## Calculated basal-plane lattice thermal conductivity at 300 K and lattice parameter a across crystals of space group I-42d

The table below collects the calculated basal-plane lattice thermal conductivity at 300 K and lattice parameter a of 9 crystals of space group I-42d, obtained with PET-MAD-S 1.6 in UPET 0.3.1. Unlike the other columns, the mean atomic mass comes from the formula, not from the calculations.

```
crystal  basal-plane lattice thermal conductivity at 300 K (W/(m K))   a (Å)  mean atomic mass (u)
LiBO2                                                          33.26  4.1757                 12.44
AgBO2                                                           7.55  4.6611                 37.67
GeO2                                                           16.34  5.0344                 34.88
GaCuSe2                                                         6.13  5.6177                 72.80
GeS2                                                            7.30  5.6619                 45.58
GaAlAs2                                                        37.73  5.6779                 61.64
InCuSe2                                                         6.03  5.7946                 84.08
SiSe2                                                           6.20  5.8325                 62.01
GaAgSe2                                                         1.02  6.0228                 83.88
```

Broadly, the mean atomic mass and the basal-plane lattice thermal conductivity at 300 K move in opposite directions, with some exceptions. One exception is GaAlAs2: its mean atomic mass is higher than that of AgBO2 (61.64 u against 37.67 u), yet its basal-plane lattice thermal conductivity at 300 K, 37.73 W/(m K), is higher than that of AgBO2, 7.55 W/(m K). For GaAlAs2 and SiSe2, the mean atomic mass is close (61.64 u and 62.01 u), whereas the basal-plane lattice thermal conductivity at 300 K is not (37.73 W/(m K) and 6.20 W/(m K)).